# Calculated outward shift of the neighbours, defect formation energy and maximum shift of a host atom of aluminium vacancies

Here are the calculated outward shift of the neighbours, defect formation energy and maximum shift of a host atom of 17 aluminium vacancies. Method: PBEsol, run in VASP 6.6.1.

| crystal | crystal structure | defect | mean outward shift of neighbours (Å) | defect formation energy (eV) | max. shift of a host atom (Å) |
|---|---|---|---|---|---|
| Al | P6_3/mmc | Al vacancy (site 1 of 2), cell of 35 atoms | −0.038 | 0.783 | 0.0 |
| TaNbAl12Mo2 | Pmmm | Al vacancy (site 1 of 6), cell of 31 atoms | −0.037 | 0.469 | 0.1 |
| AlPt | P2_13 | Al vacancy, cell of 31 atoms | 0.003 | 1.160 | 0.1 |
| Al4CoNiRh2 | P4/mmm | Al vacancy, cell of 31 atoms | 0.009 | 2.569 | 0.1 |
| NbAl6W | Cmmm | Al vacancy (site 3 of 3), cell of 31 atoms | −0.039 | 0.743 | 0.1 |
| AlCu3 | Pmmm | Al vacancy, cell of 31 atoms | −0.042 | 1.694 | 0.1 |
| VAlC2 | P6_3mc | Al vacancy, cell of 31 atoms | 0.097 | 6.716 | 0.1 |
| Sc3AlN4 | R-3m | Al vacancy, cell of 31 atoms | 0.120 | 8.165 | 0.1 |
| TiAl3 | Cmmm | Al vacancy (next to 10 Al and 2 Ti), cell of 35 atoms | −0.036 | 0.383 | 0.2 |
| Al7GaAs8 | C2/m | Al vacancy (site 4 of 4), cell of 31 atoms | 0.026 | 1.804 | 0.2 |
| MgAl4CuO8 | F-43m | Al vacancy, cell of 27 atoms | 0.190 | 11.054 | 0.2 |
| Sc4Al3GaN8 | Pm | Al vacancy (site 1 of 3), cell of 31 atoms | 0.176 | 7.220 | 0.2 |
| Al4GaN5 | R3m | Al vacancy (site 2 of 4), cell of 39 atoms | 0.238 | 9.213 | 0.3 |
| Al3Cu2 | Immm | Al vacancy (next to 7 Al and 5 Cu), cell of 34 atoms | −0.055 | 0.582 | 0.3 |
| Al2GaInO6 | Cm | Al vacancy (6-fold site), cell of 29 atoms | 0.290 | 12.355 | 0.5 |
| AlGaInN3 | P3m1 | Al vacancy (site 2 of 2), cell of 35 atoms | 0.362 | 8.814 | 0.5 |
| Nb2Al | P6_3/mmc | Al vacancy, cell of 35 atoms | −0.213 | 1.155 | 0.7 |

A higher defect formation energy tends to go with a larger outward shift of the neighbours. Compare the Al vacancy in Nb2Al and the Al vacancy in TiAl3. The Al vacancy in Nb2Al has a higher defect formation energy (1.155 eV, against 0.383 eV for the Al vacancy in TiAl3), but a smaller outward shift of the neighbours (−0.213 Å, against −0.036 Å). The highest defect formation energy is found for the Al vacancy in Al2GaInO6 (12.355 eV), the lowest defect formation energy for the Al vacancy in TiAl3 (0.383 eV).

The defects are neutral. Their energies are for atoms exchanged with the pure elements.